# Crystals with the antifluorite structure: lattice parameter a and density

Here are 12 crystals with the antifluorite structure. The columns show lattice parameter a and density. These are calculated values. The method is AM05, and the program is SIESTA. The mean atomic mass is known from the formula alone. The calculations do not produce it.

```
crystal,a (Å),mean atomic mass (u),density (g/cm³)
In2Au,6.54,142,10.1
In2Ag,6.59,113,7.8
In2Cu,6.28,98,7.9
Mg2Pb,6.88,85,5.2
Cu2Te,6.11,85,7.4
Al2W,6.05,79,7.1
Cu2Se,5.78,69,7.1
Mg2Sn,6.77,56,3.6
V2Ni,5.51,54,6.4
Cu2S,5.49,53,6.4
Mg2Ge,6.40,40,3.1
Mg2Si,6.36,26,2.0
```

The mean atomic mass and the density tend to rise together. A higher mean atomic mass usually comes with a higher density. Some crystals may not follow. Not every pair fits. Mg2Pb has the higher mean atomic mass, 85 u compared with 69 u for Cu2Se. Its density, 5.2 g/cm³, is lower than the 7.1 g/cm³ of Cu2Se. Density depends on two things: mean atomic mass and volume per atom. Mg2Pb wins on mass, since its atoms are heavier. It loses on volume, at 27.1 Å³ against 16.1 Å³ for Cu2Se. The volume wins, so Mg2Pb is less dense. Mg2Sn and Cu2S break the tendency too. Mg2Sn has the higher mean atomic mass, with 56 u against 53 u. Yet its density is lower. It is 3.6 g/cm³, against 6.4 g/cm³ for Cu2S. Mg2Sn is the less dense crystal, although its atoms are heavier. The volume per atom settles it. It is 25.9 Å³ for Mg2Sn and 13.8 Å³ for Cu2S. Density equals mean atomic mass over volume per atom. The larger volume outweighs the larger mass. The top value of the density belongs to In2Au: 10.1 g/cm³. The bottom value belongs to Mg2Si: 2.0 g/cm³. 4 of the crystals contain magnesium. Their mean density is 3.5 g/cm³. For the others it is 7.5 g/cm³.